Below are the band gap and c/a ratio of 6 crystals that contain fluorine. They were calculated, not measured. The method was r2SCAN, and the program was the unnamed code.

| crystal | structure | band gap (eV) | c/a |
|---|---|---|---|
| MgF2 | rutile | 8.1 | 0.659 |
| RbBiF6 | R-3 | 3.9 | 1.011 |
| KF | NiAs type | 6.9 | 1.770 |
| CaClF | P4/nmm | 6.3 | 1.778 |
| CrF6 | R-3 | 2.1 | 2.741 |
| CsBrF | I4/mmm | 2.9 | 4.645 |

Crystals with a larger c/a ratio mostly have a smaller band gap. KF does not fit this pattern when set beside RbBiF6. Its c/a ratio is larger, 1.770 against 1.011. Its band gap is larger, 6.9 eV against 3.9 eV. The band gap ranges from 2.1 eV for CrF6 to 8.1 eV for MgF2.